For 13 sheets that contain molybdenum, the mean nearest-neighbour distance and energy above the bulk were calculated with r2SCAN+D3(BJ). The calculations were performed with GPAW, and the results are collected in the table.

| crystal | form | mean nearest-neighbour distance (Å) | energy above the bulk (J/m²) |
|---|---|---|---|
| WMoTe2Se2 | 3 layers | 2.6103 | 0.465 |
| W3MoSeS7 | single layer | 2.4122 | 0.442 |
| MoPI | single layer | 2.5593 | 0.873 |
| Mo2Se3S | single layer | 2.4634 | 0.441 |
| WMoSe4 | 2 layers | 2.5252 | 0.459 |
| MoSe2 | 4 layers | 2.5328 | 0.436 |
| MoTeS | 2 layers | 2.5179 | 0.639 |
| ReWMoS6 | single layer | 2.3802 | 0.457 |
| TaMoSe4 | 2 layers | 2.5497 | 0.504 |
| Mo2SeS3 | single layer | 2.4200 | 0.435 |
| WMoTe4 | 2 layers | 2.7329 | 0.438 |
| MoS2 | 3 layers | 2.4012 | 0.461 |
| CdMoTeO6 | 2 layers | 1.8513 | 0.553 |

With 2.7329 Å, WMoTe4 has the largest mean nearest-neighbour distance of all crystals in the table, whereas the mean nearest-neighbour distance of CdMoTeO6 is smallest, at 1.8513 Å. For the crystals in the table, the mean nearest-neighbour distance gives no clear indication of the energy above the bulk. The mean nearest-neighbour distance of MoPI is 2.5593 Å, close to the 2.5328 Å of MoSe2, whereas the energy above the bulk is 0.873 J/m² for MoPI and 0.436 J/m² for MoSe2.